### Crystals of space group Cm that contain oxygen: calculated volume per atom, effective hole mass, effective electron mass and density

The table lists 7 crystals of space group Cm that contain oxygen with their volume per atom, effective hole mass, effective electron mass and density, calculated with r2SCAN+rVV10 in VASP.

```
crystal,volume per atom (Å³),hole mass (mₑ),electron mass (mₑ),density (g/cm³)
Ta2O5,12.729,2.23,2.4,8.2
Sn3PbO4,17.812,0.89,0.3,7.3
BaSn3O4,18.064,1.35,0.7,6.4
Ge3Sn5O8,16.392,1.09,0.4,5.9
Sn8TeO7,22.516,0.82,0.6,5.5
Nb2O5,12.686,2.00,2.8,5.0
AgCNO,13.616,1.57,0.9,4.6
```

Comparing any two crystals, the one with the larger effective hole mass usually has the larger effective electron mass too. Ta2O5 and Nb2O5 go against this tendency: Ta2O5 has the larger effective hole mass (2.23 mₑ against 2.00 mₑ), yet its effective electron mass, 2.4 mₑ, is smaller than that of Nb2O5, 2.8 mₑ. Of all entries, Ta2O5 has the largest effective hole mass (2.23 mₑ) and Sn8TeO7 has the smallest (0.82 mₑ). The 4 crystals that contain tin have a mean effective hole mass of 1.04 mₑ, the others one of 1.93 mₑ.